### Computed values of minimum direct gaps for crystals that contain arsenic

In the following table I have gathered the minimum direct gaps of 14 crystals that contain arsenic, which were obtained from HSEsol calculations carried out in VASP 6.6.1. Before these calculations, the structures of the crystals had been relaxed with a different method, PBE. The column for mean atomic mass follows from the formula alone and is therefore not a calculated result.

| crystal | structure | mean atomic mass (u) | minimum direct gap (eV) |
|---|---|---|---|
| Ga4Sb2AsP | Pm | 79 | 0.57 |
| AlGaInAs3 | Imm2 | 73 | 1.01 |
| GaInAsP | P3m1 | 73 | 0.38 |
| Ga4SbAsP2 | Cm | 67 | 0.77 |
| Au2BiAsO8 | C2 | 67 | 2.58 |
| Al2GaSbAs2 | P3m1 | 66 | 0.58 |
| Ga3As2P | P3m1 | 65 | 1.29 |
| Al2SbAs | P-4m2 | 63 | 1.79 |
| GaAlAs2 | R3m | 62 | 1.40 |
| Al4GaSbAs4 | R3m | 60 | 0.88 |
| Al4SbAs2P | R3m | 51 | 1.27 |
| AlAs | zinc blende | 51 | 2.54 |
| Al5As4P | R3m | 47 | 2.66 |
| Al2AsP | P3m1 | 40 | 2.58 |

In most cases, the crystals with a higher mean atomic mass are the ones whose minimum direct gap is smaller, so the two properties tend to change in opposite directions. An example that breaks the trend is Au2BiAsO8, whose mean atomic mass of 67 u is higher than the 60 u of Al4GaSbAs4, but whose minimum direct gap of 2.58 eV is larger than the 0.88 eV of Al4GaSbAs4.